The Young's modulus, volume per atom and bulk modulus listed here for 10 crystals that contain bismuth are calculated values (PET-OMAD-S, UPET).

\begin{tabular}{lrrrr}
\hline
crystal & structure & Young's modulus (GPa) & volume per atom (Å³) & bulk modulus (GPa) \\
\hline
Ba4BiSb & I4mm & 34.8 & 42.2 & 23 \\
AlInBi2 & P3m1 & 41.4 & 34.9 & 38 \\
InBiTe & P3m1 & 14.9 & 30.6 & 41 \\
Ca4Li2PbBi & R-3m & 44.7 & 27.8 & 28 \\
Mg6Bi3Sb & Cm & 42.0 & 27.1 & 38 \\
LiBi6Se8 & R-3 & 34.8 & 26.9 & 37 \\
Ca4Cu2PbBi & R-3m & 53.2 & 25.3 & 40 \\
RhPbBi & Ima2 & 74.1 & 22.1 & 92 \\
PdPtSnBi & P3m1 & 88.8 & 21.1 & 113 \\
Bi4TeSeO4 & Cmmm & 78.8 & 19.1 & 80 \\
\hline
\end{tabular}

The Young's modulus ranges from 14.9 GPa for InBiTe to 88.8 GPa for PdPtSnBi. On the whole, the Young's modulus is lower for crystals whose volume per atom is larger. Not every pair fits. Although the volume per atom of Ca4Li2PbBi is larger than that of LiBi6Se8 (27.8 Å³, 26.9 Å³), its Young's modulus, 44.7 GPa, is higher than the 34.8 GPa of LiBi6Se8.